**Minimum direct gaps computed for crystals of space group Pm**

What follows are calculated minimum direct gaps for 10 crystals of space group Pm. I did the calculations in VASP at the r2SCAN+D3(BJ) level. The atomic positions and cells were taken from a prior PBE+D3(BJ) relaxation. Unlike the other columns, the mean atomic mass needs no calculation. The formula determines it.

| crystal | mean atomic mass (u) | minimum direct gap (eV) |
|---|---|---|
| MgSnO2 | 43.75 | 1.970 |
| Sb4S4I3Br | 89.66 | 1.761 |
| SiSnSe2S2 | 61.48 | 1.042 |
| ZnSnO2 | 54.02 | 0.751 |
| AlGaIn2Te2Se2 | 92.44 | 0.639 |
| Bi4Se5S | 126.28 | 0.557 |
| GeSnSe3S | 76.72 | 0.403 |
| Sb2TeSeS | 96.43 | 0.392 |
| BiSb3Te4Se2 | 124.26 | 0.307 |
| Bi2Sb2Te3Se3 | 128.12 | 0.262 |

Of all the crystals here, MgSnO2 has the largest minimum direct gap, 1.970 eV, and Bi2Sb2Te3Se3 the smallest minimum direct gap, 0.262 eV. Where the minimum direct gap is larger, the mean atomic mass is mostly lower. One case that goes against this is Sb4S4I3Br and ZnSnO2: Sb4S4I3Br has the larger minimum direct gap of the two (1.761 eV against 0.751 eV), yet its mean atomic mass of 89.66 u is higher than the 54.02 u of ZnSnO2. AlGaIn2Te2Se2 is another exception: its minimum direct gap is larger than that of GeSnSe3S (0.639 eV against 0.403 eV), yet its mean atomic mass is higher (92.44 u against 76.72 u). If I take only the 7 crystals that contain selenium, the minimum direct gap averages 0.515 eV. The others average 1.494 eV.